Consider 14 crystals that contain iron. For each of them, elastic constant C44, Young's modulus and elastic constant C11 were calculated with MACE-MPA-0, using MACE 0.3.16, and the results are collected in the table.

```
crystal,structure,C44 (GPa),Young's modulus (GPa),C11 (GPa)
Li6FePb2,P-62m,2.1,24,48.39
Ta3Fe3S8,R-3m,9.4,45,108.06
FeCu3Sb2,P4mm,33.4,79,110.24
SmGa2FeNi,I-4m2,20.6,64,110.53
FeSiAs,half-Heusler,6.0,25,129.72
Sr2HfFeO6,Fm-3m,73.0,152,167.80
MnFeBi2O6,R-3,44.0,120,183.73
Fe2CoNi,I-4m2,112.5,113,186.18
FeMo,CsCl type,94.3,100,201.95
MnFe2Co,P-6m2,52.0,175,260.92
Fe6NiCu,P4/mmm,120.9,134,273.40
Fe2PdRh,P4/mmm,95.6,175,275.28
ScFeO3,R3c,69.0,182,277.48
Zr2FePt3,R-3m,66.5,225,344.18
```

The elastic constant C11 ranges from 48.39 GPa for Li6FePb2 up to 344.18 GPa for Zr2FePt3. Young's modulus and elastic constant C11 tend to move together here, a higher Young's modulus mostly coming with a higher elastic constant C11. Against the tendency, Sr2HfFeO6 combines a higher Young's modulus than FeMo (152 GPa against 100 GPa) with an elastic constant C11 that is lower (167.80 GPa against 201.95 GPa).